In the following table, 11 crystals that contain tin are compared by their elastic constant C44, longitudinal speed of sound, Grüneisen parameter and density, each value calculated with PBEsol in Quantum ESPRESSO 7.5.

```
crystal,structure,C44 (GPa),longitudinal speed of sound (km/s),Grüneisen parameter at 300 K,density (g/cm³)
AuSn,NiAs type,29,3.24,2.061,11.655
YSn3,Cu3Au type,33,3.58,2.217,7.402
LiInSn,half-Heusler,28,3.64,1.279,5.414
Sr3SnO,Pm-3m,41,4.50,1.494,5.000
LiMgPdSn,F-43m,70,4.66,1.876,6.420
MgNi2Sn,Heusler,89,5.12,2.156,7.656
SnC,zinc blende,119,6.09,0.856,6.812
SnC,wurtzite,75,6.14,0.852,6.840
Si3Sn,P-4m2,56,6.14,0.471,3.632
SnO2,Pa-3,111,6.88,1.169,7.488
Si7Sn,P-4m2,64,7.17,0.465,3.036
```

At one end of the range lies YSn3, with a Grüneisen parameter of 2.217. At the other lies Si7Sn, with 0.465. Where the longitudinal speed of sound is higher, the Grüneisen parameter is mostly smaller. Compared with LiInSn, MgNi2Sn has the higher longitudinal speed of sound (5.12 km/s against 3.64 km/s). Even so, its Grüneisen parameter is larger: 2.156 against 1.279. Close in longitudinal speed of sound (3.58 km/s and 3.64 km/s), the crystals YSn3 and LiInSn are far apart in Grüneisen parameter, at 2.217 and 1.279.